A table of density and volume per atom for crystals of space group Pmn2_1

This table collects calculated values for 10 crystals of space group Pmn2_1. The properties shown are density and volume per atom, and every value comes from MACE-MPA-0 calculations in MACE.

| crystal | density (g/cm³) | volume per atom (Å³) |
|---|---|---|
| ScNbGe2 | 6.6 | 17.74 |
| CoPtSiGe | 10.3 | 14.29 |
| MnCoTeC | 7.6 | 13.86 |
| GaBAsN | 5.3 | 13.31 |
| TiTaCo2Si2 | 8.4 | 13.22 |
| TaCrO4 | 6.7 | 12.19 |
| Li3SbO4 | 3.6 | 12.06 |
| Li3AsO4 | 3.0 | 11.05 |
| Li3PO4 | 2.4 | 10.16 |
| CrHO2 | 4.3 | 8.15 |

- The crystal with the largest volume per atom is ScNbGe2 (17.74 Å³), and the one with the smallest volume per atom is CrHO2 (8.15 Å³).
- The volume per atom and the density tend to go together here. In most cases, a crystal whose volume per atom is larger also has a density that is higher, although there can be exceptions.
- We can see an exception when we compare ScNbGe2 with TiTaCo2Si2. ScNbGe2 has the larger volume per atom (17.74 Å³ against 13.22 Å³), and yet its density of 6.6 g/cm³ is lower than the 8.4 g/cm³ of TiTaCo2Si2.
- The density of a crystal is its mean atomic mass divided by its volume per atom. With the mass in u and the volume in Å³, multiplying by 1.6605 gives the density in g/cm³.
- If we pick out the 5 crystals that contain oxygen, their mean volume per atom comes to 10.72 Å³. The others have a mean volume per atom of 14.48 Å³.
- A simple series shows a clear trend. In Li3PO4 10.16 Å³, Li3AsO4 11.05 Å³, Li3SbO4 12.06 Å³, one element is replaced by the next one down its group, and each replacement raises the volume per atom.